Calculated elastic constant C12, formation energy, volume per atom and maximum zone-centre phonon frequency without LO shift for crystals of four elements

Using SevenNet and the SevenNet-0 method, we computed the elastic constant C12, formation energy, volume per atom and maximum zone-centre phonon frequency without LO shift for 11 crystals of four elements, and the table gathers them in one place.

| crystal | structure | C12 (GPa) | formation energy (eV/atom) | volume per atom (Å³) | max. phonon at Γ, no LO shift (cm⁻¹) |
|---|---|---|---|---|---|
| ScAl4BN6 | P3m1 | 230.9 | -1.235 | 10.449 | 1244.2 |
| HfTiNbN3 | P3m1 | 211.1 | -1.522 | 10.798 | 564.1 |
| NiPd2RuGe2 | P4/nmm | 161.0 | -0.398 | 14.573 | 306.2 |
| BaSr2Nb3O9 | P-3m1 | 118.8 | -2.795 | 13.897 | 653.2 |
| Ba2Nb3PbO9 | P4/mmm | 102.2 | -2.527 | 14.171 | 499.6 |
| Sr2NbAlO6 | P4/mmm | 96.9 | -2.934 | 12.491 | 725.8 |
| HfMnIn2Si2 | P-3m1 | 92.8 | 0.107 | 18.454 | 174.8 |
| SmMn2AlAs | I4mm | 83.5 | -0.484 | 17.109 | 323.0 |
| Si5Ge2SnC4 | P3m1 | 78.8 | 0.255 | 14.345 | 844.9 |
| Ba3Sc2O5F2 | I4/mmm | 52.5 | -3.380 | 16.562 | 672.2 |
| SrAgSCl | P4/nmm | 24.4 | -1.405 | 23.540 | 243.1 |

The volume per atom and the elastic constant C12 are broadly linked in an inverse way, in that crystals with a larger volume per atom mostly show a lower elastic constant C12. Compare NiPd2RuGe2 and Sr2NbAlO6: the volume per atom is larger for NiPd2RuGe2 (14.573 Å³, against 12.491 Å³), while the elastic constant C12 is higher (161.0 GPa, against 96.9 GPa).